**Crystals that contain zirconium: calculated density of states near the Fermi level, density and volume per atom**

This table contains 8 crystals that contain zirconium. Their density of states near the Fermi level, density and volume per atom were computed in VASP 6.6.1 with PBE.

```
crystal            DOS within 0.2 eV of the Fermi level (states/eV per atom)  density (g/cm³)  volume per atom (Å³)
Na2ZrWS4 (P-6m2)                                                         0.7              4.9                 18.99
ZrPd (CsCl type)                                                         1.2              8.7                 18.82
Zr4ZnGeC2 (P-6m2)                                                        0.6              6.5                 16.94
ZrTaN2 (P3m1)                                                            0.7              8.7                 14.26
ZrTaMn (Imma)                                                            0.8             10.4                 17.35
ZrAlNi (P-62m)                                                           0.5              6.1                 16.08
Zr3HfN4 (P4/mmm)                                                         0.3              8.8                 12.02
Cs2BaZrS4 (P-3m1)                                                        1.0              4.1                 31.52
```

For Cs2BaZrS4 a volume per atom of 31.52 Å³ was obtained, the largest in the set, and for Zr3HfN4 one of 12.02 Å³, the smallest. Crystals with a larger volume per atom tend to have a higher density of states near the Fermi level as well. One exception is given by Na2ZrWS4, whose volume per atom (18.99 Å³) is larger than that of ZrTaMn (17.35 Å³) while its density of states near the Fermi level (0.7 states/eV per atom) is lower than that of ZrTaMn (0.8 states/eV per atom). The volume per atom is nearly the same for Na2ZrWS4 (18.99 Å³) and ZrPd (18.82 Å³), but the density of states near the Fermi level differs clearly: 0.7 states/eV per atom against 1.2 states/eV per atom. Some of these crystals exist only on paper, and calculations of this kind do not show whether all of them can be made.